Ran 6 crystals that contain aluminium in VASP 6.6.1 with PBEsol. The table lists the resulting formation energy, density of states near the Fermi level, degree of spin polarisation near the Fermi level and volume per atom.

| crystal | formation energy (eV/atom) | DOS within 0.2 eV of the Fermi level (states/eV per atom) | degree of spin polarisation (%) | volume per atom (Å³) |
|---|---|---|---|---|
| Al2FeB6 (C2/m) | -0.090 | 0.250 | 12.9 | 8.08 |
| Al3CoNiCu (P4mm) | -0.519 | 0.328 | 16.1 | 11.95 |
| Al3CoNiIr (P3m1) | -0.717 | 0.653 | 4.1 | 12.27 |
| Al5CoCuPt2Ir (Pm) | -0.738 | 0.333 | 3.5 | 13.23 |
| Er3AlN (Pm-3m) | -0.954 | 2.507 | 86.4 | 21.03 |
| Ti4CrAlN2 (P-6m2) | -1.062 | 0.694 | 5.7 | 12.51 |

Formation energy runs from -1.062 eV/atom for Ti4CrAlN2 up to -0.090 eV/atom for Al2FeB6. Trend: higher formation energy, lower density of states near the Fermi level. It holds for most rows, not all. Not all pairs follow. For Al3CoNiIr, formation energy is -0.717 eV/atom and density of states near the Fermi level is 0.653 states/eV per atom. For Al5CoCuPt2Ir, formation energy is -0.738 eV/atom and density of states near the Fermi level is 0.333 states/eV per atom. So the higher formation energy comes with the higher density of states near the Fermi level here.

Not all of these crystals may be possible to make. Calculations of this kind cannot tell. Some are only known on paper.